Computed mean nearest-neighbour distance and formation energy for crystals that contain carbon

Using VASP at the PBE level, we obtained the mean nearest-neighbour distance and formation energy of 8 crystals that contain carbon, as listed below.

<table>
<tr><th>crystal</th><th>mean nearest-neighbour distance (Å)</th><th>formation energy (eV/atom)</th></tr>
<tr><td>GeSn4C3 (Amm2)</td><td>2.278</td><td>0.80</td></tr>
<tr><td>Zr3Hf2NbC3N3 (P31m)</td><td>2.263</td><td>-1.17</td></tr>
<tr><td>Al4SiC2 (R3m)</td><td>2.143</td><td>0.18</td></tr>
<tr><td>Zr2Al3C4 (P6_3/mmc)</td><td>2.117</td><td>-0.54</td></tr>
<tr><td>Ta3Al3C5 (P6_3/mmc)</td><td>2.091</td><td>-0.33</td></tr>
<tr><td>Si4C (Cm)</td><td>2.046</td><td>0.13</td></tr>
<tr><td>Cr3Al4C6 (R-3m)</td><td>2.009</td><td>0.12</td></tr>
<tr><td>Si3C2 (Cm)</td><td>1.856</td><td>0.43</td></tr>
</table>

At 2.278 Å, the mean nearest-neighbour distance of GeSn4C3 is the largest in the table. That of Si3C2, 1.856 Å, is the smallest. In the present data, formation energy and mean nearest-neighbour distance vary largely independently of each other.